### Calculated degree of spin polarisation near the Fermi level, Fermi velocity and net spin moment per atom for crystals of the CdI2 type that contain cobalt

Below are 6 crystals of the CdI2 type that contain cobalt. For each one, the table gives degree of spin polarisation near the Fermi level, Fermi velocity and net spin moment per atom. The values come from r2SCAN calculations in VASP 6.6.1. These calculations start from structures relaxed with PBE.

| crystal | degree of spin polarisation (%) | mean Fermi velocity (×10⁵ m/s) | net moment per atom (μB) |
|---|---|---|---|
| Mg2Co | 14.7 | 5.901 | 0.46 |
| Al2Co | 25.4 | 5.286 | 0.28 |
| CoCu2 | 49.3 | 5.246 | 0.60 |
| Co2Pd | 65.4 | 3.804 | 1.36 |
| Co2Ir | 66.8 | 3.819 | 1.51 |
| Co2Rh | 68.3 | 3.668 | 1.55 |

The largest net spin moment per atom in the table belongs to Co2Rh. The smallest belongs to Al2Co. Sort the crystals by degree of spin polarisation near the Fermi level. The net spin moment per atom then mostly rises along the list. So a higher degree of spin polarisation near the Fermi level tends to go with a larger net spin moment per atom. Al2Co and Mg2Co are one exception. The degree of spin polarisation near the Fermi level of Al2Co is higher (25.4 % against 14.7 %). But its net spin moment per atom is smaller (0.28 μB against 0.46 μB).